### Crystals of space group P6_3/mmc compared by band gap and elastic constant C44

We calculated the band gap and elastic constant C44 of 7 crystals of space group P6_3/mmc with rev-vdW-DF2, using VASP, and collected the results in the table below.

```
crystal  band gap (eV)  C44 (GPa)
GaP               0.55          3
TiTe2             0.00          6
WTe2              0.79         21
MoS2              0.84         17
WSe2              0.94         17
GaSe              0.71          8
WS2               0.97         17
```

Of all the crystals listed, WTe2 has the highest elastic constant C44 at 21 GPa, while GaP has the lowest at 3 GPa. The band gap and the elastic constant C44 mostly move together here. A crystal with a larger band gap usually also has a higher elastic constant C44. One exception is WSe2 compared with WTe2: WSe2 has the larger band gap of the two (0.94 eV against 0.79 eV), yet its elastic constant C44 is lower (17 GPa against 21 GPa). The mean elastic constant C44 is 18 GPa for the group of 3 crystals that contain tungsten, against 8 GPa outside that group.